Using vdW-DF-cx as implemented in SIESTA, we obtain the lattice parameter c, formation energy and mean nearest-neighbour distance of 6 crystals of space group P-3m1 that contain silver, shown in the table. The mean atomic mass follows from the formula alone and is not a result of the calculations.

| crystal | c (Å) | formation energy (eV/atom) | mean nearest-neighbour distance (Å) | mean atomic mass (u) |
|---|---|---|---|---|
| Rb3Cr2AgO8 | 7.81 | -2.00 | 1.9698 | 42.59 |
| Rb2KCr2AgO8 | 7.74 | -1.99 | 1.9576 | 39.28 |
| RbK2Cr2AgO8 | 7.64 | -1.99 | 1.9443 | 35.97 |
| K3Cr2AgO8 | 7.57 | -1.98 | 1.9306 | 32.65 |
| Cu2Ag | 6.43 | 0.13 | 2.5625 | 78.32 |
| AgAuSn2 | 5.59 | -0.05 | 2.8287 | 135.56 |

In most cases, the crystal with the larger lattice parameter c has the lower formation energy. The tendency does not hold for Cu2Ag and AgAuSn2. With a lattice parameter c of 6.43 Å, Cu2Ag exceeds AgAuSn2 (5.59 Å) in this respect, but its formation energy of 0.13 eV/atom is higher than that of AgAuSn2, which is -0.05 eV/atom.